### Table of outward shift of the neighbours and defect formation energy for point defects in crystals that contain silicon

Listed here are 12 point defects in crystals that contain silicon with their outward shift of the neighbours and defect formation energy. The values were calculated with PBEsol, using VASP.

\begin{tabular}{lrrrr}
\hline
crystal & crystal structure & defect & mean outward shift of neighbours (Å) & defect formation energy (eV) \\
\hline
Si3N4 & I-43d & Si-on-N antisite, cell of 28 atoms & 0.328 & 5.776 \\
SiGe4SnN8 & C2/m & N vacancy (next to 3 Ge and 1 Si), cell of 27 atoms & 0.035 & 2.744 \\
TaWMoSi6 & Cm & W-on-Si antisite (next to 2 Mo, 5 Si and 3 Ta), cell of 27 atoms & 0.021 & 3.120 \\
TiTaSi4 & F222 & Si vacancy (14-fold site), cell of 35 atoms & -0.043 & 2.513 \\
SiSn3S8 & – & Si-on-Sn antisite (site 1 of 2), sheet, cell of 24 atoms & -0.203 & -0.417 \\
MoSi4C5 & P3m1 & Mo-on-Si antisite (site 2 of 4), cell of 40 atoms & 0.093 & 3.779 \\
ZrSiS & P4/nmm & S vacancy, cell of 23 atoms & 0.017 & 3.586 \\
ZrHf2TiSi8 & C222 & Zr-on-Hf antisite, cell of 24 atoms & 0.007 & -0.118 \\
CoNiSi4 & P4/mmm & Si-on-Co antisite, −1\% biaxial strain in the (001) plane, cell of 24 atoms & 0.115 & 3.864 \\
Si2GeSnO8 & C2/m & Si vacancy, cell of 35 atoms & 0.191 & 13.682 \\
TaWSiC & C2/m & W-on-Si antisite, +1.2\% biaxial strain in the (001) plane, cell of 24 atoms & 0.054 & 2.341 \\
CaMgSi & Pnma & Mg-on-Ca antisite, cell of 24 atoms & -0.033 & 1.114 \\
\hline
\end{tabular}

No crystal in the table exceeds the outward shift of the neighbours of the Si-on-N antisite in Si3N4, which is 0.328 Å, and none falls below that of the Si-on-Sn antisite in SiSn3S8, which is −0.203 Å. There is a general tendency for the defect formation energy to be higher in crystals with a larger outward shift of the neighbours. The tendency does not hold for the W-on-Si antisite in TaWSiC and the S vacancy in ZrSiS. With an outward shift of the neighbours of 0.054 Å, the W-on-Si antisite in TaWSiC exceeds the S vacancy in ZrSiS (0.017 Å), while its defect formation energy of 2.341 eV is lower than the 3.586 eV of the S vacancy in ZrSiS. The Zr-on-Hf antisite in ZrHf2TiSi8 and the Si vacancy in TiTaSi4 also depart from the tendency: the Zr-on-Hf antisite in ZrHf2TiSi8 has the larger outward shift of the neighbours (0.007 Å against −0.043 Å), yet its defect formation energy of −0.118 eV is lower than the 2.513 eV of the Si vacancy in TiTaSi4. All defects are taken as neutral, with energies referred to exchange of atoms with the pure elements.